Summary of maximum shift of a host atom, defect formation energy and outward shift of the neighbours in point defects in crystals that contain phosphorus

Below are maximum shift of a host atom, defect formation energy and outward shift of the neighbours of 13 point defects in crystals that contain phosphorus, all computed with SevenNet-l3i5 using SevenNet 0.13.0.

```
crystal     crystal structure                                               defect  max. shift of a host atom (Å)  defect formation energy (eV)  mean outward shift of neighbours (Å)
CsSbP2O8                  P-3                          P vacancy, cell of 35 atoms                           2.39                        10.864                                -0.618
Mg3Sb2P4                P-43m           Sb vacancy (site 1 of 2), cell of 35 atoms                           0.28                        -1.405                                -0.017
AlIn4P5                   R3m            P vacancy (site 1 of 5), cell of 29 atoms                           0.57                         2.007                                -0.335
B3AsP2                   Pmm2            B vacancy (site 3 of 4), cell of 23 atoms                           0.07                         1.521                                -0.011
In2AsP                  P-4m2                         As vacancy, cell of 31 atoms                           0.53                         2.090                                -0.497
MoP                   WC type                          P vacancy, cell of 35 atoms                           0.05                         2.301                                -0.005
In3AsP2                  P3m1  In vacancy (next to 1 As and 3 P), cell of 23 atoms                           0.28                         2.514                                -0.222
AlGa3PN3                 P3m1                         Al vacancy, cell of 31 atoms                           0.33                         1.037                                 0.218
AlGa2In3P6               P3m1            P vacancy (site 5 of 6), cell of 35 atoms                           0.40                         1.649                                -0.268
AlIn2P3                  P3m1           In vacancy (site 2 of 2), cell of 23 atoms                           0.27                         2.957                                -0.243
Na6BiP                  P-6m2           Na vacancy (3-fold site), cell of 23 atoms                           0.24                         0.714                                -0.065
Al5As3P2                  R3m            P vacancy (site 2 of 2), cell of 39 atoms                           0.79                         3.896                                -0.302
Ga2InSb2P                Imm2  Ga vacancy (next to 2 P and 2 Sb), cell of 29 atoms                           0.33                         1.636                                -0.131
```

Where the maximum shift of a host atom is larger, the outward shift of the neighbours is usually smaller. One case against the tendency is the Al vacancy in AlGa3PN3 versus the Na vacancy in Na6BiP: maximum shift of a host atom 0.33 Å against 0.24 Å, but outward shift of the neighbours 0.218 Å against -0.065 Å, so the outward shift of the neighbours of the Al vacancy in AlGa3PN3 is larger. Compared with the As vacancy in In2AsP, the P vacancy in Al5As3P2 too has a larger maximum shift of a host atom (0.79 Å to 0.53 Å) and yet a larger outward shift of the neighbours (-0.302 Å to -0.497 Å). Values of outward shift of the neighbours run from -0.618 Å (the P vacancy in CsSbP2O8) up to 0.218 Å (the Al vacancy in AlGa3PN3).

Neutral defects only. Atoms are exchanged with the pure elements.